## Maximum shift of a host atom, outward shift of the neighbours and defect formation energy for a set of point defects in crystals that contain arsenic

For 6 point defects in crystals that contain arsenic we calculated the maximum shift of a host atom, outward shift of the neighbours and defect formation energy with PET-MAD-S 1.6, using UPET 0.3.1, and collected the results in the table below.

```
crystal      crystal structure                                      defect  max. shift of a host atom (Å)  mean outward shift of neighbours (Å)  defect formation energy (eV)
Ga2SbAs                  P-4m2                Ga vacancy, cell of 31 atoms                          0.433                                  -0.3                         2.451
AlIn3SbAs3                 R3m         Al-on-In antisite, cell of 32 atoms                          0.151                                  -0.1                        -0.291
Li2Mg3As2Se             P4/mmm                Se vacancy, cell of 31 atoms                          0.292                                  -0.1                         3.969
SrAgAs                P6_3/mmc                Ag vacancy, cell of 23 atoms                          0.096                                   0.0                         0.266
AlIn7Sb2As6                 Pm  As vacancy (site 6 of 6), cell of 31 atoms                          0.750                                   0.0                         2.645
AlInSbAs                   R3m         In-on-Al antisite, cell of 28 atoms                          0.158                                   0.1                         0.059
```

As a rule, the maximum shift of a host atom is larger where the defect formation energy is higher. This is a tendency, not a strict law. The Se vacancy in Li2Mg3As2Se and the Ga vacancy in Ga2SbAs go against this tendency. The Se vacancy in Li2Mg3As2Se has the higher defect formation energy of the two (3.969 eV against 2.451 eV), yet its maximum shift of a host atom (0.292 Å) is smaller than that of the Ga vacancy in Ga2SbAs (0.433 Å). The Se vacancy in Li2Mg3As2Se has the highest defect formation energy in the table, at 3.969 eV. The lowest defect formation energy belongs to the Al-on-In antisite in AlIn3SbAs3, at -0.291 eV.